Minimum optical phonon frequency and band gap of crystals of three elements

Listed below are the minimum optical phonon frequency and band gap of 13 crystals of three elements. The values were calculated with VASP at the AM05 level. Unlike the other quantities, the mean atomic mass is fixed by the chemical formula and requires no calculation.

```
crystal	min. optical phonon at Γ (cm⁻¹)	band gap (eV)	mean atomic mass (u)
SrSiO3 (cubic perovskite)	243	2.90	32.7
CuAgCl2 (R3m)	21	0.41	60.6
K2MgH4 (I4/mmm)	108	3.36	15.2
Ca2SiO4 (I4/mmm)	191	4.35	24.6
ZrSiO4 (I4_1/amd)	134	4.69	30.6
HfSiC2 (P-4m2)	212	0.00	57.6
SrMgO2 (P4/mmm)	-235	1.87	36.0
MnCo2Ge (Heusler)	227	0.00	61.4
CaZrO3 (P4mm)	70	3.45	35.9
Rb2PtC2 (P-3m1)	35	1.07	78.0
MgTiO3 (P4mm)	93	2.87	24.0
ScPtSb (half-Heusler)	158	0.69	120.6
TiTaW2 (P4mm)	112	0.00	149.1
```

The minimum optical phonon frequencies are not ordered in any evident manner by the band gaps. For the 3 crystals that contain magnesium, the minimum optical phonon frequency averages -11 cm⁻¹, against 140 cm⁻¹ for all other entries. The minimum optical phonon frequencies range from -235 cm⁻¹ for SrMgO2 to 243 cm⁻¹ for SrSiO3.

By convention, imaginary phonon frequencies are shown as negative numbers in the table. Any such frequency implies that the structure is not stable in its present form.